A table of bulk modulus, formation energy and elastic constant C44 for crystals of space group I4/mmm

The table below lists the bulk modulus, formation energy and elastic constant C44 of 7 crystals of space group I4/mmm, all calculated with LDA in the unnamed code.

```
crystal     bulk modulus (GPa)  formation energy (eV/atom)  C44 (GPa)
KNaGa3                    32.1                       −0.14       6.50
Mg8SiGe2Sn                54.2                       −0.25      44.23
Hg3TeS2                   77.0                       −0.10      20.08
WGe2                     200.0                       −0.03     158.17
AlFe7                    228.4                       −0.11     164.87
WSi2                     239.2                       −0.44     215.39
Hf4CN2                   240.8                       −1.52     134.09
```

The highest bulk modulus we found belongs to Hf4CN2, at 240.8 GPa. The lowest belongs to KNaGa3, at 32.1 GPa. When we compare the bulk modulus with the elastic constant C44, we see that a higher bulk modulus usually comes with a higher elastic constant C44. Hf4CN2 and AlFe7 depart from this pattern. The bulk modulus is higher for Hf4CN2 (240.8 GPa) than for AlFe7 (228.4 GPa), yet the elastic constant C44 of Hf4CN2, at 134.09 GPa, is lower than the 164.87 GPa found for AlFe7.